### Films with (11-20) faces: surface energy, ionisation energy, minimum direct gap and electron affinity

This section reports the surface energy, ionisation energy, minimum direct gap and electron affinity of 8 films with (11-20) faces. The values were computed at the PBEsol level using VASP.

| crystal | crystal structure | film | surface energy (J/m²) | ionisation energy (eV) | minimum direct gap (eV) | electron affinity (eV) |
|---|---|---|---|---|---|---|
| Li2HCl(11-20) | R-3m | 15.0 Å | 0.313 | 5.4 | 3.69 | 1.78 |
| Zn4Se3S(11-20) | R3m | 7.9 Å | 0.409 | 5.8 | 2.04 | 3.74 |
| B3PN2(11-20) | P3m1 | 6.9 Å | 0.736 | 4.9 | 0.58 | 4.70 |
| B3BiSbAs(11-20) | P3m1 | 3.7 Å | 0.867 | 4.9 | 1.17 | 4.02 |
| Al2AsP(11-20) | R3m | 17.8 Å | 0.884 | 5.5 | 1.36 | 4.57 |
| ScAlMgO4(11-20) | R3m | 6.5 Å | 1.294 | 5.9 | 3.73 | 2.16 |
| AlInO3(11-20) | R3c | 7.7 Å | 1.390 | 6.6 | 1.77 | 4.85 |
| ScAlN2(11-20) | R-3m | 6.0 Å | 2.650 | 4.0 | 1.53 | 2.84 |

- The minimum direct gap ranges from 0.58 eV for B3PN2(11-20) to 3.73 eV for ScAlMgO4(11-20).
- The electron affinity and the minimum direct gap tend to move in opposite directions.
- The tendency does not hold for AlInO3(11-20) and B3BiSbAs(11-20): AlInO3(11-20) has the larger electron affinity, 4.85 eV against 4.02 eV, but a larger minimum direct gap, 1.77 eV against 1.17 eV.